**Data set of effective hole mass, minimum direct gap and formation energy for crystals of four elements**

Here you will find calculated values of the effective hole mass, minimum direct gap and formation energy for 9 crystals of four elements. The calculations were done with PBEsol in VASP.

| crystal | structure | hole mass (mₑ) | minimum direct gap (eV) | formation energy (eV/atom) |
|---|---|---|---|---|
| CsAuBr2Cl | Cm | 0.1 | 0.35 | −1.0536 |
| Zn3AgSbO6 | R-3c | 2.0 | 0.41 | −1.1294 |
| Sc2In2BN5 | R3m | 0.7 | 1.37 | −0.4343 |
| Ba3Ta2SnO9 | P-3m1 | 0.5 | 1.46 | −2.7863 |
| Ca6SeSO4 | P-3m1 | 0.6 | 1.69 | −2.6101 |
| La2LuScO6 | P-6m2 | 2.2 | 3.34 | −3.5541 |
| Mg2TiSiO6 | R3 | 1.6 | 3.50 | −2.9454 |
| Y2AsPO8 | I-4m2 | 3.5 | 4.22 | −2.8127 |
| Zr2SiGeO8 | P3 | 2.2 | 4.72 | −2.7666 |

Of all crystals in the table, Sc2In2BN5 has the highest formation energy (−0.4343 eV/atom) and La2LuScO6 the lowest (−3.5541 eV/atom). Looking at the formation energy and the minimum direct gap side by side, one tends to fall as the other rises.

Not every pair follows the trend. Zr2SiGeO8, whose formation energy is higher than that of La2LuScO6 (−2.7666 eV/atom versus −3.5541 eV/atom), has a minimum direct gap of 4.72 eV, which is larger than the 3.34 eV found for La2LuScO6. With a formation energy of −2.7863 eV/atom for Ba3Ta2SnO9 and −2.7666 eV/atom for Zr2SiGeO8, the two are close in this respect. Their minimum direct gap, however, differs clearly, at 1.46 eV against 4.72 eV.